# Point defects in crystals that contain nitrogen: change in volume per atom, density of states near the Fermi level and distance to the site's neighbours

I ran PBE calculations in Quantum ESPRESSO 7.5 for 15 point defects in crystals that contain nitrogen, and the table gives the resulting change in volume per atom, density of states near the Fermi level and distance to the site's neighbours.

```
crystal,crystal structure,defect,change in volume (%),DOS within 0.4 eV of the Fermi level (states/eV per atom),mean distance to neighbours (Å)
Zr2HfCN2,Imm2,25% Cl,9.04,0.29,2.62
Zr3HfC2N2,Cm,25% S,5.55,0.30,2.50
Zr4CN3,Cmmm,"S-doped, cell of 32 atoms",2.94,0.30,2.49
Hf3TiC2N2,P4mm,"F-doped, cell of 32 atoms",1.26,0.26,2.47
Ga2PN,P3m1,"25% S, −2% biaxial strain in the (0001) plane",2.91,0.13,2.40
Zr3NbN4,I4/mmm,6.25% O,0.28,0.39,2.38
Hf3TiCN3,R3m,16.7% B,2.30,0.31,2.28
Ti2N,I4_1/amd,"P-doped, cell of 30 atoms",4.00,0.54,2.27
WMoN2,P6_3/mmc,"Zr-doped, cell of 32 atoms",1.02,0.40,2.27
HfN,rock salt,"C-doped, cell of 32 atoms",0.47,0.30,2.26
ZrHfN2,P3m1,25% Ta,-1.65,0.27,2.24
NbMoCN,P3m1,"W-doped, cell of 36 atoms",-0.50,0.31,2.21
Al3In3P2N4,P3m1,16.7% Ge,1.58,0.12,2.12
RuWN,P4/nmm,25% C,1.06,0.66,2.09
CdGeN2,P3m1,"25% Al, +1% biaxial strain in the (0001) plane",-0.50,0.23,1.82
```

Of the crystals listed, Zr2HfCN2 with 25% Cl has the largest change in volume per atom, at 9.04 %, while ZrHfN2 with 25% Ta has the smallest, at -1.65 %. On the whole, the distance to the site's neighbours follows the change in volume per atom: where the change in volume per atom is larger, the distance to the site's neighbours is usually larger too.

An exception is Al3In3P2N4 with 16.7% Ge: its change in volume per atom (1.58 %) is larger than that of Zr3NbN4 with 6.25% O (0.28 %), yet its distance to the site's neighbours (2.12 Å) is smaller than that of Zr3NbN4 with 6.25% O (2.38 Å). The same departure from the tendency appears for P-doped Ti2N and F-doped Hf3TiC2N2. Although P-doped Ti2N has the larger change in volume per atom of the two (4.00 % versus 1.26 %), its distance to the site's neighbours is smaller: 2.27 Å against 2.47 Å. Averaged over the 6 crystals that contain carbon, the change in volume per atom is 3.43 %. For the rest of the table the mean is 1.02 %.